### Minimum direct gap, formation energy, volume per atom and effective hole mass in crystals of space group Cm, calculated values

The minimum direct gap, formation energy, volume per atom and effective hole mass shown for these 12 crystals of space group Cm come from PBEsol calculations run in VASP 6.6.1.

| crystal | minimum direct gap (eV) | formation energy (eV/atom) | volume per atom (Å³) | hole mass (mₑ) |
|---|---|---|---|---|
| Al4GaB3As8 | 0.4 | -0.07 | 19.2 | 0.196 |
| AlGaInAs3 | 0.5 | -0.31 | 24.5 | 0.093 |
| AlGa4BP6 | 0.5 | -0.32 | 18.6 | 0.297 |
| B2SbAs | 0.6 | 0.24 | 15.7 | 0.297 |
| ZnCd3Se4 | 0.6 | -0.57 | 26.7 | 0.174 |
| MgCd2Te2Se | 1.0 | -0.60 | 31.7 | 0.237 |
| Nb2SnPb3O9 | 1.4 | -1.94 | 14.7 | 1.854 |
| Sc5AlN6 | 1.5 | -1.81 | 12.7 | 0.360 |
| Y3AlGa2N6 | 1.9 | -1.13 | 14.1 | 2.197 |
| Sc2Al3InN6 | 1.9 | -1.24 | 10.1 | 0.884 |
| Mg2BeCdS4 | 2.5 | -1.07 | 20.7 | 0.624 |
| ZrTi3O8 | 2.6 | -3.23 | 12.1 | 2.748 |

The volume per atom mostly falls as the effective hole mass rises across the table. One exception is Mg2BeCdS4. It has a larger effective hole mass than B2SbAs, 0.624 mₑ against 0.297 mₑ, but a larger volume per atom, 20.7 Å³ against 15.7 Å³.

The largest volume per atom is found for MgCd2Te2Se and the smallest for Sc2Al3InN6, with 31.7 Å³ and 10.1 Å³. Averaged over the 3 crystals that contain cadmium, the volume per atom is 26.4 Å³, against 15.7 Å³ for the rest.